For 17 point defects in crystals that contain phosphorus, defect formation energy and maximum shift of a host atom were computed using LDA in the unnamed plane-wave code, and the results are collected below.

```
crystal      crystal structure                                                                defect  defect formation energy (eV)  max. shift of a host atom (Å)
MnRhP4                    P2/m                                    P-on-Mn antisite, cell of 24 atoms                          4.13                           0.18
Al2AsP                     R3m                                     As interstitial, cell of 53 atoms                          3.14                           1.06
Ga2In3As2P3               Imm2                            In vacancy (site 2 of 3), cell of 29 atoms                          3.51                           0.45
BP                    wurtzite                                      H interstitial, cell of 73 atoms                          2.31                           0.15
BaPtP                    P2_13                                          Ba vacancy, cell of 23 atoms                          3.07                           0.17
Ga4PN3                   P-43m                                     N-on-P antisite, cell of 64 atoms                         -1.98                           0.24
Ga2AsP                     R3m                            As vacancy (site 1 of 2), cell of 31 atoms                          3.02                           0.21
Ga2BP3                      Cc                             P vacancy (site 3 of 3), cell of 35 atoms                          3.79                           0.53
LiTiPO5                   Pnma                                          Li vacancy, cell of 31 atoms                          5.62                           0.14
MgZn2As2P4               P-42m                                   As-on-Mg antisite, cell of 36 atoms                          1.62                           0.20
GaIn3SbP3                  R3m                                   Sb-on-Ga antisite, cell of 32 atoms                          1.72                           0.35
AlP                zinc blende                                     Al interstitial, cell of 55 atoms                          3.35                           0.10
Mg4P2Se                 P4/mmm                                    P-on-Se antisite, cell of 28 atoms                          1.84                           0.09
LiFeP                   P4/nmm                                          Fe vacancy, cell of 23 atoms                          1.89                           0.04
Co2P                    I4/mmm  P vacancy, +1.5% biaxial strain in the (001) plane, cell of 23 atoms                          4.60                           0.05
Nb4P3C                    P3m1                             C vacancy (site 2 of 2), cell of 47 atoms                          2.16                           0.18
EuRu4P12                  Im-3                                    Ru-on-P antisite, cell of 34 atoms                          3.31                           0.19
```

For these entries, maximum shift of a host atom and defect formation energy appear unrelated. Averaged over the 4 crystals that contain arsenic, the maximum shift of a host atom is 0.48 Å, against 0.19 Å for the rest. The maximum shift of a host atom ranges from 0.04 Å for the Fe vacancy in LiFeP to 1.06 Å for the As interstitial in Al2AsP. Energies below refer to neutral defects and to atoms exchanged with the pure elements.